We calculated the maximum atomic spin moment and maximum gap near the Fermi level of 7 point defects in crystals that contain sulfur with r2SCAN in the unnamed code. The table collects the results. Prior to these calculations, the structures were relaxed with r2SCAN+rVV10.

```
crystal	crystal structure	defect	max. spin moment of an atom (μB)	max. gap near the Fermi level (eV)
SiS2	Ibam	Fe-doped, cell of 48 atoms	3.164	1.246
SnS2	CdI2 type	Ag-doped, cell of 27 atoms	0.195	0.836
Sb2S3	Pnma	Pd-doped, cell of 40 atoms	0.342	0.657
HfS2	CdI2 type	Fe-doped, cell of 27 atoms	3.512	0.597
PdGeS3	C2/m	Bi-doped, cell of 30 atoms	0.256	0.471
Ge3SnSe3S	Pm	Ga-doped, cell of 32 atoms	0.187	0.381
ZrS2	CdI2 type	W-doped, cell of 27 atoms	1.109	0.369
```

Fe-doped HfS2 has the largest maximum atomic spin moment in the table (3.512 μB), and Ga-doped Ge3SnSe3S has the smallest maximum atomic spin moment (0.187 μB). The data show no clear connection between the maximum atomic spin moment and the maximum gap near the Fermi level.